Below you find the surface energy, density of states near the Fermi level and mean nearest-neighbour distance for 9 films that contain rhodium. The numbers are calculated values. We used PBEsol in the unnamed code.

```
crystal,crystal structure,film,surface energy (J/m²),DOS within 0.2 eV of the Fermi level (states/eV per atom),mean nearest-neighbour distance (Å)
CoPt2Rh(010),C2/m,5.4 Å,2.449,1.7,2.514
Zr2Rh(101),I4/mcm,8.4 Å,1.941,1.2,2.655
Rh2Sn(010),Pnma,6.3 Å,1.824,1.0,2.619
Al2CuRh(010),C2/m,4.3 Å,1.912,0.7,2.504
MnRhSb(110),half-Heusler,10.6 Å,1.426,0.7,2.553
YRh2Ge2(100),I4/mmm,6.1 Å,1.853,0.6,2.526
ThRhSi3(100),I4mm,6.4 Å,1.510,0.6,2.489
RhPb(10-10),P6/mmm,16.4 Å,1.238,0.5,2.735
RhGe(001),Pnma,6.5 Å,1.805,0.3,2.434
```

In most cases a higher density of states near the Fermi level goes with a higher surface energy. Compare MnRhSb(110) with YRh2Ge2(100). The density of states near the Fermi level is 0.7 states/eV per atom for MnRhSb(110) and 0.6 states/eV per atom for YRh2Ge2(100). By the tendency, you would expect the opposite of what we find: the surface energy of MnRhSb(110) is lower, 1.426 J/m² against 1.853 J/m². Of all crystals here, CoPt2Rh(010) has the highest surface energy: 2.449 J/m². RhPb(10-10) has the lowest surface energy: 1.238 J/m².